The table lists outward shift of the neighbours and defect formation energy for 10 carbon vacancies, calculated with MACE-MPA-0 in MACE 0.3.16.

```
crystal	crystal structure	defect	mean outward shift of neighbours (Å)	defect formation energy (eV)
In2CS	R3m	C vacancy, cell of 27 atoms	0.177	-1.91
Al3InC3	P-6m2	C vacancy (4-fold site), cell of 27 atoms	0.184	-1.56
Si3GeC2	C2	C vacancy (site 2 of 3), cell of 35 atoms	0.062	-0.45
TaVC2	P4/mmm	C vacancy (next to 4 Ta and 2 V), cell of 31 atoms	0.083	-0.04
Si4GeC3	P-43m	C vacancy, cell of 31 atoms	0.028	0.05
TaNbC2	R-3m	C vacancy, cell of 27 atoms	0.085	0.08
SiSn3C4	P-43m	C vacancy, cell of 31 atoms	-0.070	0.29
Si2GeC	P1	C vacancy (site 2 of 3), cell of 35 atoms	0.046	0.54
LaBC	I4mm	C vacancy, cell of 23 atoms	-1.024	0.67
WC	WC type	C vacancy, −3% biaxial strain in the (0001) plane, cell of 35 atoms	0.001	1.58
```

- Crystals with a higher defect formation energy mostly have a smaller outward shift of the neighbours.
- One exception is the C vacancy in TaNbC2 compared with the C vacancy in Si3GeC2: its defect formation energy is higher (0.08 eV against -0.45 eV), but its outward shift of the neighbours is larger (0.085 Å against 0.062 Å).
- Of the crystals listed, the C vacancy in Al3InC3 has the largest outward shift of the neighbours (0.184 Å) and the C vacancy in LaBC the smallest outward shift of the neighbours (-1.024 Å).

Defect energies are for neutral defects, with atoms exchanged with the pure elements.